Calculated formation energy and volume per atom of crystals that contain lanthanum

The table lists the formation energy and volume per atom of 10 crystals that contain lanthanum, calculated with WC in SIESTA 5.4.2. The mean atomic mass is given for reference. It comes from the formula, not from the calculations.

\begin{tabular}{lrrrr}
\hline
crystal & structure & formation energy (eV/atom) & volume per atom (Å³) & mean atomic mass (u) \\
\hline
Sr6Ca5La3 & Pm & 0.082 & 42.389 & 81.6 \\
LaSn3 & Cu3Au type & -0.641 & 26.968 & 123.8 \\
La5YO9 & R3 & -3.588 & 15.640 & 61.8 \\
Ba2LaVO6 & C2/m & -3.056 & 14.958 & 56.1 \\
Ba2LaAsO6 & Fm-3m & -2.652 & 14.896 & 58.4 \\
Ba2LaPO6 & Fm-3m & -2.928 & 13.752 & 54.1 \\
LaLu2ScO6 & P3m1 & -3.652 & 13.019 & 63.0 \\
KLaTi2O6 & Amm2 & -3.289 & 11.844 & 37.0 \\
LaMnO3 & cubic perovskite & -2.892 & 11.422 & 48.4 \\
LaScAl2O6 & Imm2 & -3.408 & 10.283 & 33.4 \\
\hline
\end{tabular}

Sorting by volume per atom shows a tendency: a larger volume per atom is usually paired with a higher mean atomic mass. Ba2LaVO6 departs from the tendency relative to LaLu2ScO6: a larger volume per atom (14.958 Å³ against 13.019 Å³) with a lower mean atomic mass (56.1 u against 63.0 u). The extremes of volume per atom are 42.389 Å³ for Sr6Ca5La3 and 10.283 Å³ for LaScAl2O6.